**Computed minimum optical phonon frequency and mean nearest-neighbour distance of crystals that contain phosphorus**

For 19 crystals that contain phosphorus, the minimum optical phonon frequency and mean nearest-neighbour distance were calculated at the PBE level in CP2K. The results are tabulated below.

```
crystal      structure  min. optical phonon at Γ (cm⁻¹)  mean nearest-neighbour distance (Å)
Cs2Cd3P2Se      P6/mmm                              −84                               3.0353
CrWP4               Cm                              203                               2.2603
In2SbP            P3m1                               32                               2.6692
BaPbPI            Pmm2                              −26                               3.0098
AlGa2AsP2        I-4m2                              122                               2.4107
KSrIn3P4         P-43m                               59                               2.7970
Ga4PN3           P-43m                              167                               2.0629
AuPS4              I-4                               72                               2.1262
In2AsP            P3m1                               45                               2.6175
Ta2AsP            Imm2                              127                               2.5575
Al2PN             P3m1                              151                               2.0380
AlInAsP            R3m                               71                               2.4994
BPO4               I-4                              228                               1.4899
ZnSnAsP             Cc                               82                               2.4708
Ga3In2As2P3         Cm                               51                               2.4494
MoP2          P6_3/mmc                               91                               2.2596
AlIn3As3P           Pm                               57                               2.5434
In4As3P           Amm2                               44                               2.6424
Sb2AsP           P-4m2                               29                               2.7311
```

The minimum optical phonon frequency ranged from −84 cm⁻¹ for Cs2Cd3P2Se to 228 cm⁻¹ for BPO4. In most cases, the crystals with the larger mean nearest-neighbour distance showed the lower minimum optical phonon frequency. Against the tendency, Ta2AsP shows a larger mean nearest-neighbour distance than AuPS4 (2.5575 Å vs. 2.1262 Å), while its minimum optical phonon frequency is higher (127 cm⁻¹ vs. 72 cm⁻¹).

Where the table listed a negative phonon frequency, this stood for an imaginary frequency. The structure in question was therefore not stable as given.